We calculated the lattice thermal conductivity at 300 K and maximum zone-centre phonon frequency without LO shift of 8 crystals that contain lead with r2SCAN, running the unnamed code, and the values are set out in the table below.

| crystal | lattice thermal conductivity at 300 K (W/(m K)) | max. phonon at Γ, no LO shift (cm⁻¹) |
|---|---|---|
| SnPb6Te7 (R-3m) | 0.81 | 126.13 |
| CdPbAs2 (I-42d) | 8.62 | 199.04 |
| ZnCu2PbSe4 (I-4) | 4.94 | 200.25 |
| Ge11Pb3 (R3m) | 9.61 | 270.31 |
| Si3Ge4Pb (R3m) | 11.79 | 392.81 |
| Si5Sn2Pb (Cmm2) | 17.19 | 422.11 |
| CaTi2PbO6 (Pmm2) | 3.87 | 768.01 |
| MoPbO4 (I4_1/a) | 1.31 | 884.19 |

The maximum zone-centre phonon frequency without LO shift ranged from 126.13 cm⁻¹ for SnPb6Te7 to 884.19 cm⁻¹ for MoPbO4. Across these crystals, the lattice thermal conductivity at 300 K did not follow the maximum zone-centre phonon frequency without LO shift in any recognisable way.